### Density, minimum direct gap and mean nearest-neighbour distance of crystals of space group I4/mmm

Calculations with r2SCAN+D3(BJ) in VASP supplied the density, minimum direct gap and mean nearest-neighbour distance shown for the 17 crystals of space group I4/mmm in this table.

\begin{tabular}{lrrr}
\hline
crystal & density (g/cm³) & minimum direct gap (eV) & mean nearest-neighbour distance (Å) \\
\hline
Mg2ZnN2 & 4.049 & 0.757 & 1.95 \\
Na2La2AsCl5 & 3.051 & 0.293 & 2.83 \\
Na2La2BiCl5 & 3.429 & 0.303 & 2.89 \\
HgBr & 7.663 & 2.867 & 2.59 \\
Na2La2SbCl5 & 3.064 & 0.284 & 2.88 \\
Ca4As2O & 3.463 & 1.801 & 2.56 \\
HgI & 7.576 & 2.187 & 2.70 \\
HgCl & 7.194 & 3.334 & 2.46 \\
Ca4CI4 & 4.302 & 0.392 & 2.93 \\
HgF & 10.111 & 2.722 & 2.18 \\
SnF4 & 5.063 & 4.262 & 1.95 \\
Na2La2NCl5 & 3.151 & 0.152 & 2.74 \\
PbF4 & 6.579 & 2.733 & 2.05 \\
Ca4P2O & 2.643 & 1.840 & 2.51 \\
BaS2 & 3.989 & 1.613 & 2.47 \\
Ca4Bi2O & 5.416 & 1.468 & 2.69 \\
LiF & 2.253 & 8.395 & 1.91 \\
\hline
\end{tabular}

Of the crystals in the table, LiF has the largest minimum direct gap, at 8.395 eV, and Na2La2NCl5 has the smallest, at 0.152 eV. As a rule, though with exceptions, a crystal whose mean nearest-neighbour distance is larger has a smaller minimum direct gap. Not every pair follows it, however. For HgBr the mean nearest-neighbour distance is 2.59 Å and for Mg2ZnN2 it is 1.95 Å, so HgBr has the larger mean nearest-neighbour distance, but its minimum direct gap of 2.867 eV is larger than the 0.757 eV found for Mg2ZnN2. The 4 crystals that contain fluorine have a mean minimum direct gap of 4.528 eV, while the remaining ones average 1.330 eV.